**Computed Fermi velocity and density of states near the Fermi level for crystals of space group I4mm**

The table below lists the Fermi velocity and density of states near the Fermi level of 12 crystals of space group I4mm, calculated with LDA in FLEUR. The crystal structures used in these calculations had previously been relaxed with PBEsol. The column with the mean atomic mass is derived from the formula and not from any calculation.

| crystal | mean Fermi velocity (×10⁵ m/s) | DOS within 0.2 eV of the Fermi level (states/eV per atom) | mean atomic mass (u) |
|---|---|---|---|
| LuVCd | 1.72 | 1.463 | 112.8 |
| AlCoNi | 2.02 | 1.327 | 48.2 |
| FeCoNi | 2.48 | 1.273 | 57.8 |
| TiVCd | 2.50 | 1.035 | 70.4 |
| ScVCd | 2.57 | 0.770 | 69.4 |
| HfVCd | 2.64 | 1.014 | 113.9 |
| ZrHfZn | 3.42 | 0.965 | 111.7 |
| PtMoSi | 3.86 | 0.879 | 106.4 |
| HfTiAg | 3.98 | 0.523 | 111.4 |
| MoSiC | 4.73 | 0.410 | 45.3 |
| WSiGe | 4.90 | 0.169 | 94.9 |
| YZnPt | 5.24 | 0.454 | 116.5 |

The density of states near the Fermi level and the Fermi velocity tend to move in opposite directions: where the density of states near the Fermi level is higher, the Fermi velocity is mostly lower. The comparison of ZrHfZn with ScVCd departs from the trend: the density of states near the Fermi level is 0.965 states/eV per atom for ZrHfZn and 0.770 states/eV per atom for ScVCd, but the Fermi velocity is 3.42 ×10⁵ m/s and 2.57 ×10⁵ m/s, so ZrHfZn has the higher value. The highest density of states near the Fermi level in the table belongs to LuVCd (1.463 states/eV per atom), the lowest to WSiGe (0.169 states/eV per atom). A mean density of states near the Fermi level of 0.486 states/eV per atom is found for the 3 crystals that contain silicon, compared with 0.980 states/eV per atom for the rest.